Listed below are the volume per atom, minimum optical phonon frequency and maximum zone-centre phonon frequency without LO shift of 14 crystals that contain zinc, as calculated with SevenNet-l3i5 using SevenNet. Unlike the other columns, the mean atomic mass is not obtained from the calculations but from the formula of each crystal.

```
crystal,volume per atom (Å³),mean atomic mass (u),min. optical phonon at Γ (cm⁻¹),"max. phonon at Γ, no LO shift (cm⁻¹)"
Zn2CuO3 (Imm2),12.228,40.38,77.2,472.0
ZnAg3 (Cu3Au type),17.200,97.25,78.8,150.9
ZnGeH6 (R-3),10.307,18.01,106.8,1560.9
Sc4ZnCdO8 (F-43m),12.840,34.69,116.6,602.9
ZnAl4SnO8 (C2/m),10.889,30.00,-143.1,649.9
ZnCd2F6 (P-3m1),12.866,44.91,35.9,366.6
CdZnS2 (P3m1),23.145,60.48,53.1,305.5
Mg3Zn2S5 (I4/mmm),17.494,36.40,-72.4,283.8
ZnSnN2 (P3m1),14.117,53.03,90.9,607.0
La2ZnSiO6 (P4/mmm),11.534,46.73,-273.0,869.8
ZnHg4Te4Se (I-4),34.099,145.71,22.0,162.3
Zn2Si2C3 (R3m),11.266,31.85,64.2,829.9
ZnHgSe2 (P3m1),27.147,105.98,33.9,186.4
MgZnPt (Imma),16.626,94.92,36.9,290.6
```

With 34.099 Å³, ZnHg4Te4Se has the largest volume per atom of all crystals in the table, whereas the volume per atom of ZnGeH6 is smallest, at 10.307 Å³. The maximum zone-centre phonon frequencies without LO shift and volumes per atom in the table are broadly anticorrelated: crystals with a higher maximum zone-centre phonon frequency without LO shift mostly show a smaller volume per atom. One deviation from the trend is found when CdZnS2 is compared with ZnAg3: with a higher maximum zone-centre phonon frequency without LO shift (305.5 cm⁻¹ against 150.9 cm⁻¹), CdZnS2 nevertheless has a volume per atom that is larger (23.145 Å³ against 17.200 Å³). Averaged over the 4 crystals that contain oxygen, the volume per atom is 11.873 Å³. For the other crystals, the average is 18.427 Å³.

By convention, imaginary phonon frequencies are reported as negative values in the table. Any such value indicates that the structure is unstable in the form considered.